# Volume per atom, density and formation energy of crystals that contain molybdenum

For 11 crystals that contain molybdenum, the table gives volume per atom, density and formation energy as calculated with r2SCAN+D3(BJ)+SOC in the unnamed code.

\begin{tabular}{lrrr}
\hline
crystal & volume per atom (Å³) & density (g/cm³) & formation energy (eV/atom) \\
\hline
Ti2VMoN2 (Imm2) & 11.694 & 6.4 & -1.0766 \\
Ti2NbMoN2 (Imm2) & 12.429 & 7.0 & -1.0564 \\
TiMoN2 (P-6m2) & 9.595 & 7.4 & -1.1504 \\
Ti2RuMoN2 (Imm2) & 11.432 & 7.8 & -0.9094 \\
Al2RuMo5 (P-4m2) & 14.714 & 9.0 & -0.2491 \\
Mo3B2 (P4/mbm) & 11.229 & 9.2 & -0.4177 \\
Nb2Mo3 (I4/mmm) & 16.243 & 9.7 & -0.1331 \\
Al2WMo5 (P-4m2) & 14.971 & 9.9 & -0.2289 \\
HfMoN2 (P-6m2) & 10.661 & 11.8 & -1.0073 \\
Ta2Mo3 (I4/mmm) & 16.216 & 13.3 & -0.2048 \\
W2Mo3 (I4/mmm) & 15.555 & 14.0 & 0.0013 \\
\hline
\end{tabular}

Of all entries, W2Mo3 has the highest formation energy (0.0013 eV/atom) and TiMoN2 the lowest (-1.1504 eV/atom). A larger volume per atom tends to go with a higher formation energy. Ti2NbMoN2 and Mo3B2 run against this: Ti2NbMoN2 has the larger volume per atom (12.429 Å³ against 11.229 Å³), yet its formation energy is lower (-1.0564 eV/atom against -0.4177 eV/atom). For Ti2RuMoN2, volume per atom 11.432 Å³ and formation energy -0.9094 eV/atom, for Mo3B2, 11.229 Å³ and -0.4177 eV/atom: close in volume per atom, clearly apart in formation energy.

Calculations of this kind do not show whether all these crystals can be made. Some exist only on paper.